We calculate the minimum direct gap and layer spacing of 8 sheets that contain yttrium with PBE+D3(BJ), running GPAW 26.7.0, and collect the results in this table.

| crystal | form | minimum direct gap (eV) | layer spacing (Å) |
|---|---|---|---|
| YBr3 | 3 layers | 3.75 | 6.40 |
| YSbI6 | 2 layers | 2.67 | 6.87 |
| YBiTe3 | 2 layers | 0.22 | 10.34 |
| YScCl6 | 2 layers | 4.13 | 5.95 |
| Y2Te2Se | parallel, Te over Te | 1.34 | 10.66 |
| YCl3 | 2 layers | 4.81 | 6.01 |
| YBi2SbS6 | 2 layers | 1.09 | 9.11 |
| YIO | 2 layers | 3.78 | 9.14 |

In most cases, a crystal whose minimum direct gap is larger has a smaller layer spacing. Compare YIO with YSbI6: YIO has a larger minimum direct gap (3.78 eV against 2.67 eV), and still its layer spacing is larger (9.14 Å against 6.87 Å). Nearly equal minimum direct gaps (3.75 eV for YBr3, 3.78 eV for YIO) go with clearly different layer spacings (6.40 Å and 9.14 Å).